## Crystals that contain germanium: calculated volume per atom and formation energy

The table below lists the volume per atom and formation energy of 7 crystals that contain germanium, calculated with rev-vdW-DF2 in VASP.

```
crystal            volume per atom (Å³)  formation energy (eV/atom)
Ge5O6 (P2_1/c)                     14.2                     -1.4778
GeSnSe2 (Pmc2_1)                   25.4                     -0.3534
Ge4SeS3 (R3m)                      21.4                     -0.3312
Al2GeTe4 (R-3m)                    27.5                     -0.0897
ZnGeTeSe (P-6m2)                   30.4                     -0.0500
TaSi4Ge2C3 (P3m1)                  14.0                      0.1019
Si3Ge2SnC2 (R3m)                   16.2                      0.1795
```

Within this set, the volume per atom does not follow the formation energy in any clear way. The mean volume per atom is 25.7 Å³ among the 3 crystals that contain selenium and 18.0 Å³ among the others. Not all of these crystals are necessarily accessible in practice. The calculations do not address this, and some exist only on paper.